GPAW calculations with PBEsol gave the minimum direct gaps of the 9 crystals of space group Pmn2_1 set out in the table. The mean atomic mass given in the table is simply taken from the formula of each crystal.

```
crystal,minimum direct gap (eV),mean atomic mass (u)
OsSnO,0.239,108.31
GaAgHg2S4,0.195,88.38
TaSbO4,2.087,61.12
AlCd2AgS4,1.377,60.99
MgCd2S3,1.479,57.55
LiSbBr2F2,2.870,54.42
MgTa2O6,3.166,53.58
MgCdGe2O6,1.916,37.80
Li3PS4,2.677,22.50
```

There is a general tendency in the table for a higher mean atomic mass to go with a smaller minimum direct gap, although it does not hold for every pair. Compare TaSbO4 and MgCd2S3. Although TaSbO4 has the higher mean atomic mass (61.12 u, with 57.55 u for MgCd2S3), its minimum direct gap is larger, at 2.087 eV against 1.479 eV. Minimum direct gap runs from 0.195 eV for GaAgHg2S4 up to 3.166 eV for MgTa2O6.